The calculations used PBE+D4 as implemented in the unnamed code. They were carried out for 6 elemental crystals. The table gives the resulting volume per atom and density.

| crystal | volume per atom (Å³) | density (g/cm³) |
|---|---|---|
| Mg (I4/mmm) | 22.26 | 1.8 |
| Al (fcc) | 15.86 | 2.8 |
| Hf (bcc) | 21.97 | 13.5 |
| V (hcp) | 13.55 | 6.2 |
| Hf (C2/m) | 22.20 | 13.4 |
| Li (bcc) | 20.02 | 0.6 |

The density ranges from 0.6 g/cm³ for Li to 13.5 g/cm³ for Hf (bcc). No clear tendency links the volume per atom to the density here. Relation used: density equals mean atomic mass over volume per atom. Units: u for mass, Å³ for volume. Conversion factor to g/cm³: 1.6605. The volume per atom is almost equal for Mg and Hf (bcc), at 22.26 Å³ and 21.97 Å³. The density is not. It is 1.8 g/cm³ for Mg and 13.5 g/cm³ for Hf (bcc).